### Computed ionisation energy, surface energy and minimum direct gap for films with (10-11) faces

The table lists the ionisation energy, surface energy and minimum direct gap of 11 films with (10-11) faces, calculated with PBEsol in the unnamed plane-wave code.

| crystal | crystal structure | film | ionisation energy (eV) | surface energy (J/m²) | minimum direct gap (eV) |
|---|---|---|---|---|---|
| TiO2(10-11) | P6_222 | 7.8 Å | 7.9 | 0.28 | 3.595 |
| SrMg2As2(10-11) | P-3m1 | 16.9 Å | 3.8 | 0.56 | 1.490 |
| KSbO3(10-11) | R-3 | 18.2 Å | 4.8 | 0.66 | 2.511 |
| ZnGeO3(10-11) | R-3 | 4.1 Å | 6.6 | 0.78 | 2.364 |
| CaMg2Sb2(10-11) | P-3m1 | 17.7 Å | 4.9 | 0.81 | 0.957 |
| Hf2CN4(10-11) | P-3m1 | 5.7 Å | 5.6 | 0.93 | 2.837 |
| CaSnO3(10-11) | R-3 | 4.5 Å | 4.8 | 0.95 | 2.560 |
| CdTiO3(10-11) | R-3 | 4.3 Å | 5.9 | 1.01 | 2.685 |
| MgZn2N2(10-11) | P-3m1 | 7.7 Å | 4.1 | 1.10 | 0.423 |
| ZrGe2O6(10-11) | P-31m | 12.4 Å | 7.1 | 1.14 | 3.263 |
| TiZnO3(10-11) | R-3 | 8.4 Å | 6.7 | 1.15 | 2.761 |

The highest surface energy belongs to TiZnO3(10-11) and the lowest surface energy to TiO2(10-11). Surface energy and ionisation energy show no consistent trend with respect to each other here.